## Calculated ionisation energy, electron affinity and minimum direct gap of films with (100) faces that contain arsenic

Using VASP with LAK, I calculated the ionisation energy, electron affinity and minimum direct gap of 8 films with (100) faces that contain arsenic, and these are the values. I used structures that had been relaxed beforehand with PBEsol.

```
crystal          crystal structure    film  ionisation energy (eV)  electron affinity (eV)  minimum direct gap (eV)
NaMgAs(100)                 P4/nmm  10.9 Å                    4.39                     3.1                     1.45
Al3BiAs2(100)                I-4m2   8.3 Å                    4.70                     4.0                     1.32
AlGa2Sb2As(100)               Imm2   8.5 Å                    4.85                     4.0                     0.90
In3Sb2As(100)                I-4m2   4.5 Å                    4.90                     3.7                     1.17
AlGa2SbAs2(100)               Imm2   8.3 Å                    5.01                     3.9                     1.20
Al5Sb3As2(100)               I-4m2   4.2 Å                    5.24                     3.6                     1.69
GaInAs2(100)                Pmn2_1   8.3 Å                    5.24                     3.7                     1.57
Al6SbAs2P3(100)                 C2   6.0 Å                    5.46                     5.0                     0.41
```

Al6SbAs2P3(100) has the largest electron affinity in the table (5.0 eV), and NaMgAs(100) has the smallest electron affinity (3.1 eV). The minimum direct gap and the electron affinity tend to run against each other: a larger minimum direct gap mostly comes with a smaller electron affinity.

This does not hold for Al3BiAs2(100) and In3Sb2As(100). With 1.32 eV against 1.17 eV, Al3BiAs2(100) has the larger minimum direct gap, yet its electron affinity is larger: 4.0 eV against 3.7 eV. For the 5 crystals that contain aluminium, the electron affinity averages 4.1 eV, while the others average 3.5 eV.